Maximum gap near the Fermi level and maximum atomic spin moment of point defects in crystals that contain oxygen

We look at 19 point defects in crystals that contain oxygen. The table gives their maximum gap near the Fermi level and maximum atomic spin moment. The values were calculated in the unnamed plane-wave code with r2SCAN+rVV10. Structure relaxation was done earlier, with PBE.

| crystal | crystal structure | defect | max. gap near the Fermi level (eV) | max. spin moment of an atom (μB) |
|---|---|---|---|---|
| SrAg4PbO4 | C2 | N-doped, cell of 30 atoms | 1.1 | 0.5 |
| HfO2 | P2_1/c | Bi-doped, cell of 24 atoms | 3.4 | 0.1 |
| LuYAl2O6 | Imm2 | Lu vacancy, cell of 39 atoms | 4.9 | 0.6 |
| ZrTiPb2O6 | Pmm2 | Bi-doped, cell of 30 atoms | 2.8 | 0.3 |
| La2LuYO6 | Pm | N-doped, cell of 40 atoms | 2.4 | 0.7 |
| CaCrO4 | I4_1/amd | Cr-on-Ca antisite, cell of 36 atoms | 1.3 | 2.7 |
| ScBiO3 | R3c | Mn-doped, cell of 30 atoms | 1.5 | 3.3 |
| SrFe2P4O14 | P-1 | Mn-doped, cell of 42 atoms | 1.4 | 4.0 |
| SiGeO4 | P2_1/c | Cr-doped, cell of 48 atoms | 1.5 | 1.7 |
| Mg2SnO4 | Imma | Al-doped, cell of 28 atoms | 3.2 | 0.2 |
| MgNiO2 | C2/m | Ni vacancy (site 2 of 2), cell of 23 atoms | 0.9 | 1.6 |
| Ba2SrZr2SnO9 | Cmmm | N-doped, cell of 30 atoms | 2.5 | 0.6 |
| ZnSiO3 | C2/m | Zn-on-Si antisite, cell of 30 atoms | 3.3 | 0.3 |
| Ni3SO6 | R3 | N-doped, cell of 40 atoms | 0.6 | 1.6 |
| Ti2MnNiO6 | R3 | Mn vacancy, cell of 39 atoms | 0.6 | 3.8 |
| HfZnFe2O6 | R3 | O vacancy (site 2 of 2), cell of 39 atoms | 0.9 | 3.8 |
| Ba2TiSnO6 | Pmm2 | Fe-doped, cell of 40 atoms | 0.9 | 3.0 |
| CsInWMoO8 | P3m1 | Cs interstitial, cell of 37 atoms | 3.9 | 0.1 |
| RbLuSO | R3m | Lu vacancy, cell of 27 atoms | 2.5 | 0.3 |

As a rule, the maximum gap near the Fermi level is smaller in the crystals whose maximum atomic spin moment is larger. The rule is not strict. The trend has exceptions. One is Mn-doped SrFe2P4O14. Its maximum atomic spin moment is 4.0 μB, above the 1.6 μB of N-doped Ni3SO6. But its maximum gap near the Fermi level, 1.4 eV, is larger than the 0.6 eV of N-doped Ni3SO6.